This table holds calculated densities of states near the Fermi level for 12 crystals of four elements. I ran the calculations in SIESTA at the WC level. Before the calculations, the crystal structures had been relaxed with PBEsol. Unlike the other columns, the mean atomic mass comes from the formula, not from the calculations.

```
crystal             DOS within 0.2 eV of the Fermi level (states/eV per atom)  mean atomic mass (u)
Ti2VC2N (I4mm)                                                          0.420                  30.8
Ti2VCN2 (P3m1)                                                          0.437                  31.1
Ti3NbCN3 (Cm)                                                           0.374                  36.3
Fe2CoNiB2 (Cm)                                                          0.876                  41.8
La2VCoS6 (P4/mmm)                                                       0.666                  58.0
SrRu2PbO6 (I-42m)                                                       0.575                  59.3
HfTi2NbSi4 (Pmmm)                                                       0.549                  59.9
Co3Pd2MoSi3 (Amm2)                                                      0.732                  63.3
TiAl3NiPt (Amm2)                                                        0.512                  63.8
ZrCuSiAs (P4/nmm)                                                       0.174                  64.4
Al2Ga3Bi2P3 (R3m)                                                       0.132                  77.4
Ni4CuAuSn2 (Amm2)                                                       0.593                  91.6
```

I see no clear relation between the density of states near the Fermi level and the mean atomic mass in this table. No crystal here has a density of states near the Fermi level above that of Fe2CoNiB2 (0.876 states/eV per atom) or below that of Al2Ga3Bi2P3 (0.132 states/eV per atom).